The following table gives calculated elastic constant C11, elastic constant C44 and minimum direct gap for 10 crystals that contain caesium. The calculations used r2SCAN as implemented in the unnamed plane-wave code. The mean atomic mass is given by the composition alone and requires no calculation of the crystal.

```
crystal                     C11 (GPa)  mean atomic mass (u)  C44 (GPa)  minimum direct gap (eV)
Cs2PdC2 (P-3m1)                  33.5                  79.3        4.2                    1.948
CsPbCl3 (cubic perovskite)       58.0                  89.3        5.4                    2.466
Cs2SeBr6 (Fm-3m)                 18.3                  91.6        8.3                    2.364
Cs2InSbBr6 (Fm-3m)               41.6                  98.2        4.2                    0.260
Cs2InBiBr6 (Fm-3m)               40.1                 106.9        3.4                    0.822
CsLiMoO4 (F-43m)                 47.1                  42.8       20.0                    5.063
CsSnBr3 (cubic perovskite)       50.6                  98.3        5.6                    0.686
CsPbI3 (cubic perovskite)        40.5                 144.2        4.2                    1.711
CsPbBr3 (cubic perovskite)       50.1                 116.0        4.8                    2.048
CsClO3 (R3m)                     35.9                  43.3        9.9                    5.786
```

Where the minimum direct gap is larger, the elastic constant C44 is usually higher too. Take Cs2PdC2 and CsSnBr3. The minimum direct gap of Cs2PdC2 is larger, 1.948 eV against 0.686 eV, but its elastic constant C44, 4.2 GPa, is lower than that of CsSnBr3, 5.6 GPa. Cs2InBiBr6 is a further exception when compared with Cs2InSbBr6. Its minimum direct gap is larger, 0.822 eV versus 0.260 eV, but its elastic constant C44 is lower, 3.4 GPa versus 4.2 GPa. The elastic constant C44 ranges from 3.4 GPa for Cs2InBiBr6 to 20.0 GPa for CsLiMoO4.